For 9 crystals that contain copper we calculated the density, mean nearest-neighbour distance and formation energy with PBEsol+D3, using SIESTA, and the results are collected in the table below.

```
crystal	density (g/cm³)	mean nearest-neighbour distance (Å)	formation energy (eV/atom)
AlGaCu2Te4 (I-4)	5.690	2.5712	-0.156
GaCuTeSe (I2_12_12_1)	5.859	2.4550	-0.249
AlGaCu2Se4 (I-4)	5.233	2.3986	-0.476
GaCuSe2 (I-42d)	5.670	2.3879	-0.406
Cu2HgSiSe4 (I-42m)	6.298	2.3792	-0.211
CdCu2SnS4 (I-42m)	4.918	2.3258	-0.499
AlGaCu2S4 (I-4)	4.043	2.2694	-0.805
Cu2HgSiS4 (I-42m)	5.389	2.2317	-0.501
CuPN2 (I-42d)	5.374	1.7604	-0.452
```

There is a general tendency for the density to be higher where the formation energy is higher. AlGaCu2Se4 and Cu2HgSiS4 run against this tendency. Although the formation energy of AlGaCu2Se4 is higher, -0.476 eV/atom as against -0.501 eV/atom, its density (5.233 g/cm³) is lower than that of Cu2HgSiS4 (5.389 g/cm³). At one end of the range sits AlGaCu2Te4, whose formation energy is -0.156 eV/atom, and at the other end sits AlGaCu2S4, with -0.805 eV/atom. The mean formation energy is -0.602 eV/atom among the 3 crystals that contain sulfur and -0.325 eV/atom among those that do not. Along AlGaCu2S4 -0.805 eV/atom, AlGaCu2Se4 -0.476 eV/atom, AlGaCu2Te4 -0.156 eV/atom, with only one element changing down its group, the formation energy goes up each time. Whether every one of these crystals can actually be made is not something these calculations show, and some are known only on paper.